Substitution energy, distance to the site's neighbours and change in volume per atom of point defects in crystals that contain silicon

In this section we compare 20 point defects in crystals that contain silicon. With PBE in VASP, we calculate their substitution energy, distance to the site's neighbours and change in volume per atom, which the table lists.

```
crystal      crystal structure                      defect  substitution energy (eV)  mean distance to neighbours (Å)  change in volume (%)
SiC2N4                   Pn-3m  Al-doped, cell of 28 atoms                     2.520                           1.6819                   0.8
ZrHfSi2O8                I-4m2  Ga-doped, cell of 36 atoms                     5.841                           1.8126                   2.0
BaSi2                     Pnma   N-doped, cell of 24 atoms                     0.789                           1.9011                  −0.9
TiTaSi2C4                 P3m1   V-doped, cell of 32 atoms                     0.659                           1.9490                  −1.0
Si3SnC4                   P3m1   N-doped, cell of 32 atoms                    −0.714                           2.0475                  −0.5
SiGeSn2O8                 Pmmm  Bi-doped, cell of 48 atoms                     3.068                           2.1876                   1.9
TiSiC2                    P3m1  Bi-doped, cell of 48 atoms                     3.630                           2.2938                   2.7
ZrSiC2                    P3m1  La-doped, cell of 32 atoms                     2.576                           2.3625                   2.3
Co3NiSi8                 Pm-3m  Ge-doped, cell of 24 atoms                     0.697                           2.3659                   1.0
NiSi2                 fluorite  Al-doped, cell of 24 atoms                    −0.687                           2.3968                   0.1
Y3SiBrN4                 P-43m  Sc-doped, cell of 36 atoms                     0.215                           2.4174                  −1.2
Si3GeC2                  I-4m2  Bi-doped, cell of 30 atoms                     3.596                           2.4592                   5.3
LaRu2Si2                I4/mmm  Pt-doped, cell of 25 atoms                    −0.736                           2.4620                   0.0
Ni3Pd3Si2Ge                P-6  Zn-doped, cell of 27 atoms                     1.036                           2.5561                   0.8
Si5Ge3C2                   R3m  Sb-doped, cell of 30 atoms                     1.363                           2.5716                   2.0
Si5Ge                     Imm2  Mg-doped, cell of 30 atoms                     1.985                           2.5802                   1.7
SiGe               zinc blende  Sb-doped, cell of 32 atoms                     1.133                           2.6052                   1.4
ZrTi3Si4                Cmc2_1  As-doped, cell of 32 atoms                     0.407                           2.6433                   0.4
WMoSi4                  P4/mmm  Nb-doped, cell of 24 atoms                    −0.396                           2.6479                   0.9
TaAlSiC                    R3m  Sb-doped, cell of 28 atoms                     0.567                           3.0081                   2.3
```

Most crystals follow one pattern here: the higher the substitution energy, the larger the change in volume per atom. Compared with Sb-doped TaAlSiC, Al-doped SiC2N4 goes against the trend. It has a higher substitution energy, 2.520 eV instead of 0.567 eV, and still its change in volume per atom of 0.8 % is smaller than the 2.3 % of Sb-doped TaAlSiC. These energies describe neutral defects, with atoms exchanged with the pure elements.